# Crystals of space group Imma that contain sulfur: lattice parameter a and band gap

This table covers 10 crystals of space group Imma that contain sulfur. For each one it gives the lattice parameter a and band gap. We calculated these with r2SCAN, using the unnamed plane-wave code.

\begin{tabular}{lrr}
\hline
crystal & a (Å) & band gap (eV) \\
\hline
SnSeS & 7.472 & 0.7 \\
ZrSnS4 & 7.386 & 0.7 \\
HfSnS4 & 7.313 & 0.7 \\
MgZnGeS4 & 7.308 & 0.3 \\
Ca3GeS & 7.288 & 0.9 \\
Ca3SiS & 7.269 & 0.9 \\
ZrPtS4 & 7.234 & 0.8 \\
ZnCdSiS4 & 7.190 & 1.0 \\
WSnS4 & 6.775 & 0.0 \\
TiWS4 & 6.657 & 0.0 \\
\hline
\end{tabular}

For these crystals, the band gap does not follow the lattice parameter a in any clear way. The lattice parameter a is largest for SnSeS, at 7.472 Å. It is smallest for TiWS4, at 6.657 Å.